## Crystals that contain niobium: transverse speed of sound and elastic constant C13

The table lists the transverse speed of sound and elastic constant C13 of 13 crystals that contain niobium, calculated with MACE-MPA-0 in MACE.

| crystal | structure | transverse speed of sound (km/s) | C13 (GPa) |
|---|---|---|---|
| ZrHf2NbO8 | P-42m | 2.14 | 143.68 |
| SrCaNb2O6 | P4/mmm | 3.66 | 93.85 |
| Ta2NbVC4 | P4/mmm | 4.36 | 157.41 |
| Zr2NbO6 | P-3m1 | 3.75 | 219.87 |
| Ba2NbSnO6 | I4/m | 3.30 | 34.52 |
| TaNbSi | P3m1 | 1.66 | 156.18 |
| NaNb2FeO6 | P4/mmm | 4.08 | 88.10 |
| NbCuO3 | R-3c | 3.16 | 146.40 |
| NbAs | I4_1md | 3.47 | 115.62 |
| TiNbCo6 | P-6m2 | 3.04 | 128.23 |
| Nb2VCN2 | P-3m1 | 4.23 | 195.59 |
| TiNb2 | CdI2 type | 1.84 | 121.43 |
| ZrTi2NbN4 | P4mm | 4.26 | 143.65 |

Ta2NbVC4 has the highest transverse speed of sound in the table (4.36 km/s), TaNbSi the lowest transverse speed of sound (1.66 km/s). No clear link between elastic constant C13 and transverse speed of sound appears here.